Using VASP 6.6.1, the ionisation energy, band gap, electron affinity and surface energy of 10 films that contain barium were calculated with r2SCAN. The results are tabulated below.

```
crystal           crystal structure    film  ionisation energy (eV)  band gap (eV)  electron affinity (eV)  surface energy (J/m²)
BaCl2(111)                 fluorite  16.7 Å                     7.4            6.1                     1.4                  0.216
BaSrF4(100)                  P4/nmm   6.3 Å                     6.5            6.0                     0.5                  0.569
CsBaI3(010)                    Pnma   5.2 Å                     6.6            4.7                     1.9                  0.141
BaGeO3(001)              P2_12_12_1  19.3 Å                     5.4            4.0                     1.4                  0.420
Ba2TaBiO6(010)                 C2/m  12.2 Å                     5.3            2.9                     2.4                  0.662
Ba2MgSO6(110)                 Fm-3m  11.0 Å                     5.2            1.7                     3.4                  1.091
BaCdAsF(100)                 P4/nmm   4.4 Å                     3.7            1.1                     2.6                  0.645
BaAgBi(11-20)              P6_3/mmc   4.9 Å                     3.7            1.0                     2.7                  0.604
Ba3P4(010)                     Fdd2   9.2 Å                     2.8            0.8                     2.0                  0.517
BaSrCa2Sb2O(100)               I4mm   9.6 Å                     2.6            0.6                     2.0                  0.881
```

Crystals with a higher surface energy mostly have a larger electron affinity as well. One exception is given by BaSrF4(100) and CsBaI3(010), with values of surface energy of 0.569 J/m² and 0.141 J/m² and values of electron affinity of 0.5 eV and 1.9 eV. Here the crystal with the higher surface energy, BaSrF4(100), has the smaller electron affinity. A second departure is seen between BaSrCa2Sb2O(100) and BaAgBi(11-20). The surface energy is higher for BaSrCa2Sb2O(100) (0.881 J/m²) than for BaAgBi(11-20) (0.604 J/m²), whereas the electron affinity is smaller for BaSrCa2Sb2O(100) (2.0 eV) than for BaAgBi(11-20) (2.7 eV). The 4 crystals that contain oxygen have a mean surface energy of 0.763 J/m², against 0.449 J/m² for the remaining crystals.